### Crystals of space group R32 that contain nitrogen and their calculated Poisson's ratio, Debye temperature, lattice parameter a and longitudinal speed of sound

The following data cover 7 crystals of space group R32 that contain nitrogen. For each crystal they give the Poisson's ratio, Debye temperature, lattice parameter a and longitudinal speed of sound, calculated with r2SCAN in the unnamed plane-wave code.

```
crystal	Poisson's ratio	elastic Debye temperature (K)	a (Å)	longitudinal speed of sound (km/s)
TaW2N3	0.2793	541	4.9988	6.429
TaNb2N3	0.2156	712	5.1053	7.948
Ta2NbN3	0.2118	660	5.0954	7.331
Ta2WN3	0.2559	566	5.0477	6.559
TaMo2N3	0.2698	641	5.0147	7.504
TaV2N3	0.2081	802	4.8731	8.459
Ta2VN3	0.2136	682	4.9922	7.425
```

The lattice parameter a varies without a clear dependence on the Poisson's ratio. TaNb2N3 shows the largest lattice parameter a in the table, with 5.1053 Å. TaV2N3 lies at the other end, with 4.8731 Å.